### Elastic constant C13, elastic constant C33 and effective electron mass of crystals of two elements

Listed: elastic constant C13, elastic constant C33 and effective electron mass of 11 crystals of two elements, computed with LDA in GPAW.

| crystal | structure | C13 (GPa) | C33 (GPa) | electron mass (mₑ) |
|---|---|---|---|---|
| SiC | wurtzite | 61.2 | 564 | 0.35 |
| ZnS | wurtzite | 51.4 | 167 | 0.17 |
| CdS | wurtzite | 51.4 | 106 | 0.11 |
| AlP | wurtzite | 47.8 | 179 | 0.32 |
| GaP | wurtzite | 43.3 | 196 | 0.17 |
| CdSe | wurtzite | 42.6 | 92 | 0.05 |
| GaAs | wurtzite | 34.4 | 164 | 0.03 |
| BP | wurtzite | 30.3 | 482 | 0.34 |
| MgTe | wurtzite | 26.7 | 59 | 0.16 |
| MoS2 | P6_3/mmc | 12.1 | 56 | 0.54 |
| BP | P-6m2 | -0.1 | 25 | 0.30 |

In this table, the effective electron mass does not follow the elastic constant C33 in any clear way. MoS2 has the largest effective electron mass in the table, at 0.54 mₑ. GaAs has the smallest, at 0.03 mₑ. A steady fall in effective electron mass is seen as one element moves down its group: BP (wurtzite) 0.34 mₑ, AlP 0.32 mₑ, GaP 0.17 mₑ.